Computed density, effective electron mass, band gap and mean nearest-neighbour distance of crystals of four elements

Each row is one of 7 crystals of four elements. The columns hold density, effective electron mass, band gap and mean nearest-neighbour distance. The values come from PBEsol calculations run in GPAW 26.7.0.

| crystal | structure | density (g/cm³) | electron mass (mₑ) | band gap (eV) | mean nearest-neighbour distance (Å) |
|---|---|---|---|---|---|
| CsPbBr2Cl | P4/mmm | 4.600 | 0.2 | 1.397 | 3.106 |
| BaHfAl2O6 | P4/mmm | 7.404 | 0.5 | 2.011 | 1.997 |
| BaSrP4O12 | P2/m | 4.362 | 0.5 | 5.211 | 1.812 |
| CsKHfF6 | P3m1 | 4.786 | 0.6 | 7.205 | 2.202 |
| BaZrAl2O6 | P4/mmm | 5.997 | 0.6 | 1.684 | 2.001 |
| TaCu3SeS3 | R3m | 5.498 | 1.2 | 1.761 | 2.329 |
| KHfPBr2 | P-6m2 | 4.468 | 1.3 | 0.475 | 2.710 |

The band gap ranges from 0.475 eV for KHfPBr2 to 7.205 eV for CsKHfF6. Crystals with a larger mean nearest-neighbour distance mostly have a smaller band gap. CsKHfF6 and BaHfAl2O6 are one exception to this. The mean nearest-neighbour distance of CsKHfF6 is larger (2.202 Å against 1.997 Å). Its band gap is larger (7.205 eV against 2.011 eV).